Calculated Poisson's ratio, mean nearest-neighbour distance, lattice parameter c and shear modulus of crystals of space group R-3 that contain oxygen

Listed are 7 crystals of space group R-3 that contain oxygen with their Poisson's ratio, mean nearest-neighbour distance, lattice parameter c and shear modulus, as calculated with r2SCAN+D3(BJ) in the unnamed plane-wave code.

```
crystal  Poisson's ratio  mean nearest-neighbour distance (Å)  c (Å)  shear modulus (GPa)
Al2O3              0.226                                 1.84  13.35               144.27
MgGeO3             0.259                                 1.89  13.69               110.84
MgTiO3             0.274                                 1.90  13.81                97.61
MgSnO3             0.275                                 2.03  14.04                86.81
Lu2O3              0.263                                 2.17  15.36                76.82
NaTaO3             0.287                                 2.00  15.44                46.89
NaNbO3             0.287                                 1.98  15.37                45.40
```

NaNbO3 has the lowest shear modulus (45.40 GPa), and Al2O3 the highest (144.27 GPa). Crystals with a larger lattice parameter c generally have a lower shear modulus. Although the lattice parameter c of NaTaO3 is larger than that of NaNbO3 (15.44 Å against 15.37 Å), its shear modulus is higher (46.89 GPa against 45.40 GPa).